We look at 12 crystals of three elements. Their volume per atom, Debye temperature and Young's modulus were calculated with PET-OMat-S. The code was UPET 0.3.1.

| crystal | volume per atom (Å³) | elastic Debye temperature (K) | Young's modulus (GPa) |
|---|---|---|---|
| Na3Ag3As2 (R-3m) | 23.910 | 166.3 | 26 |
| Al3As2P (Cc) | 22.599 | 421.1 | 104 |
| VAu4O4 (I-42m) | 15.812 | 192.0 | 60 |
| Pd4Si3Ge (P2_1) | 15.453 | 328.2 | 126 |
| Ni2PdPt (I4/mmm) | 13.236 | 339.6 | 202 |
| Ti3CN2 (Immm) | 9.807 | 903.0 | 434 |
| Co4NiSi10 (C2/m) | 12.838 | 510.0 | 169 |
| V3CdN (Pm-3m) | 12.998 | 381.1 | 139 |
| MgZnSn (half-Heusler) | 22.483 | 194.8 | 37 |
| Ta2MoSi6 (Immm) | 14.363 | 555.0 | 326 |
| AlGaCo2 (Heusler) | 11.759 | 470.7 | 204 |
| Cr4AlS8 (F-43m) | 16.186 | 478.5 | 128 |

The largest volume per atom in the table belongs to Na3Ag3As2. The smallest belongs to Ti3CN2. Sort the crystals by volume per atom. The Young's modulus then mostly falls along the list. So a larger volume per atom tends to go with a lower Young's modulus. Compare Ta2MoSi6 with Co4NiSi10. Ta2MoSi6 has the larger volume per atom: 14.363 Å³ against 12.838 Å³. Its Young's modulus is higher, though: 326 GPa against 169 GPa.